## Table of density, mean nearest-neighbour distance and band gap for crystals of space group P4_2/nmc

We calculated the density, mean nearest-neighbour distance and band gap of 10 crystals of space group P4_2/nmc with PBE+D3(BJ), using GPAW, and collected the results in the table below. Unlike the other columns, the mean atomic mass is simply worked out from the formula.

```
crystal  density (g/cm³)  mean atomic mass (u)  mean nearest-neighbour distance (Å)  band gap (eV)
MnCl2                2.7                    42                                2.365           1.81
HgI2                 6.2                   151                                2.844           1.13
GeTe2                5.9                   109                                2.663           0.00
SnS2                 4.0                    61                                2.427           0.88
ZrS2                 4.3                    52                                2.537           0.78
GeO2                 4.9                    35                                1.800           2.13
CdCl2                4.0                    61                                2.518           2.70
ZnCl2                3.2                    45                                2.287           3.79
SiS2                 2.5                    31                                2.157           1.51
GeS2                 3.4                    46                                2.254           1.04
```

On the whole, the mean nearest-neighbour distance goes up with the mean atomic mass: where the mean atomic mass is higher, the mean nearest-neighbour distance is mostly larger too. One exception is GeS2 compared with MnCl2: GeS2 has the higher mean atomic mass of the two (46 u against 42 u), yet its mean nearest-neighbour distance is smaller (2.254 Å against 2.365 Å). Going down the group in the series SiS2 2.157 Å, GeS2 2.254 Å, SnS2 2.427 Å, the mean nearest-neighbour distance increases at every step. The largest mean nearest-neighbour distance in the table belongs to HgI2 (2.844 Å), and the smallest to GeO2 (1.800 Å).